The band gap and mean nearest-neighbour distance of 16 crystals of space group R3m were calculated with HISS, using the unnamed plane-wave code, and are collected in the table.

| crystal | band gap (eV) | mean nearest-neighbour distance (Å) |
|---|---|---|
| Al2GaIn2Sb5 | 0.9 | 2.683 |
| ZnInAsTe | 1.3 | 2.537 |
| KNbO3 | 4.5 | 2.047 |
| ScSbO3 | 5.3 | 1.988 |
| Al2GaIn2P5 | 2.2 | 2.389 |
| ZnS | 4.0 | 2.334 |
| AlCdBiTe | 1.0 | 2.720 |
| GaCdBiTe | 0.0 | 2.725 |
| TaNbCN | 0.0 | 2.170 |
| Al2GaIn2As5 | 1.4 | 2.478 |
| LaSbO3 | 5.3 | 2.022 |
| ZnInPTe | 1.7 | 2.469 |
| MgGaInO4 | 4.9 | 1.972 |
| Al2GaIn2N5 | 2.7 | 1.934 |
| MgGaInSe4 | 0.8 | 2.503 |
| HfTaCN | 0.0 | 2.216 |

The mean band gap is 5.0 eV over the 4 crystals that contain oxygen and 1.3 eV over the remainder. Where the band gap is larger, the mean nearest-neighbour distance is mostly smaller. Compare ZnInAsTe with TaNbCN: the band gap is 1.3 eV and 0.0 eV respectively, so ZnInAsTe has the larger band gap, yet its mean nearest-neighbour distance is larger (2.537 Å against 2.170 Å). AlCdBiTe and HfTaCN are a further exception. AlCdBiTe has the larger band gap (1.0 eV against 0.0 eV), yet its mean nearest-neighbour distance of 2.720 Å is larger than that of HfTaCN, which is 2.216 Å.